**Results on elastic constant C33, elastic constant C11 and Young's modulus for crystals that contain ruthenium**

Calculations with SevenNet at the SevenNet-l3i5 level have now been completed for 12 crystals that contain ruthenium, and the table gives their elastic constant C33, elastic constant C11 and Young's modulus.

| crystal | structure | C33 (GPa) | C11 (GPa) | Young's modulus (GPa) |
|---|---|---|---|---|
| Al4CuRu | R-3m | 145.3 | 121.63 | 61.9 |
| TaNb2Ru2W | P4mm | 239.5 | 214.66 | 82.2 |
| Hf2NiRu | Heusler | 212.7 | 218.24 | 82.3 |
| Sr2CaRu3O9 | P4/mmm | 217.2 | 227.68 | 141.2 |
| Ru4SiGe3 | R3 | 246.0 | 237.03 | 130.6 |
| Sr2RuPbO6 | P4/mmm | 219.0 | 248.03 | 145.2 |
| TiAlPtRu | P4mm | 314.4 | 266.56 | 145.2 |
| Cu6PdRuN2 | P4/mmm | 271.6 | 278.60 | 138.8 |
| PdRu | P-3m1 | 326.4 | 311.30 | 163.4 |
| Co2NiRu2 | R3m | 311.3 | 317.52 | 199.1 |
| Co2RuMo | P4/mmm | 306.4 | 347.67 | 236.5 |
| Co3Ni2Ru | P-3m1 | 387.3 | 391.06 | 209.8 |

Crystals with a higher elastic constant C11 mostly have a higher elastic constant C33 as well, though not in every case. Against this trend, Sr2CaRu3O9 has a higher elastic constant C11 than TaNb2Ru2W (227.68 GPa and 214.66 GPa), but its elastic constant C33 of 217.2 GPa is lower than the 239.5 GPa of TaNb2Ru2W.